Calculated volume per atom and band gap of crystals that contain lithium

For 7 crystals that contain lithium, the volume per atom and band gap were calculated with PBE, using SIESTA. The table collects the results. The mean atomic mass is not a calculated result. It follows directly from the formula.

| crystal | volume per atom (Å³) | band gap (eV) | mean atomic mass (u) |
|---|---|---|---|
| LiMg10Pb (P-62m) | 23.20 | 0.000 | 38 |
| BaNaLi4Si2 (Pmm2) | 22.99 | 0.000 | 31 |
| LiMg (WC type) | 21.17 | 0.000 | 16 |
| Li3Si2 (P4/mbm) | 15.90 | 0.000 | 15 |
| Li2Mg2CO (R3m) | 11.84 | 0.000 | 15 |
| Li2AlInW4O16 (C2) | 11.32 | 2.756 | 48 |
| Li3N (P6_3/mmc) | 8.95 | 1.295 | 9 |

There is a tendency for the volume per atom to be smaller in crystals whose band gap is larger. The tendency does not hold for Li2AlInW4O16 and Li3N. The band gap of Li2AlInW4O16 is larger (2.756 eV against 1.295 eV), but its volume per atom is larger (11.32 Å³ against 8.95 Å³). Of all entries, LiMg10Pb shows the largest volume per atom and Li3N the smallest volume per atom.

Not all of these crystals are necessarily accessible. Calculations like these cannot decide that, and some structures exist only on paper.